Calculated band gap and maximum atomic spin moment of crystals of three elements

The table below lists the band gap and maximum atomic spin moment of 12 crystals of three elements, as calculated with PBE0 in VASP 6.6.1. The calculations use structures that had previously been relaxed with r2SCAN. Note the difference in kind: the mean atomic mass comes from the formula, not from the calculations.

| crystal | structure | band gap (eV) | mean atomic mass (u) | max. spin moment of an atom (μB) |
|---|---|---|---|---|
| NiCO3 | R-3c | 5.55 | 24 | 1.8 |
| MgVO3 | Cmcm | 4.78 | 25 | 1.0 |
| RbNiCl3 | P6_3/mmc | 4.77 | 50 | 1.6 |
| Ta2CoO6 | P4_2/mnm | 4.71 | 57 | 2.7 |
| Rb3Cr2Cl9 | P6_3/mmc | 4.56 | 49 | 3.0 |
| CrPO4 | Cmcm | 4.36 | 24 | 2.9 |
| MnCdS2 | Cm | 3.35 | 58 | 4.4 |
| Ta2FeO6 | P4_2/mnm | 3.19 | 57 | 3.7 |
| CrAuO2 | R-3m | 2.87 | 70 | 2.9 |
| MnCdSe2 | R3m | 2.10 | 81 | 4.5 |
| NaMnBi | P4/nmm | 1.78 | 96 | 4.3 |
| TiCoF6 | P4/mmm | 0.00 | 28 | 2.8 |

Crystals with a larger band gap mostly have a smaller maximum atomic spin moment. Compare MnCdS2 with TiCoF6. The band gap of MnCdS2 is 3.35 eV, that of TiCoF6 0.00 eV, and yet the maximum atomic spin moment of MnCdS2 (4.4 μB) is larger than that of TiCoF6 (2.8 μB). Among the crystals listed, 3 contain manganese. Their maximum atomic spin moment averages 4.4 μB, compared with 2.5 μB for the others.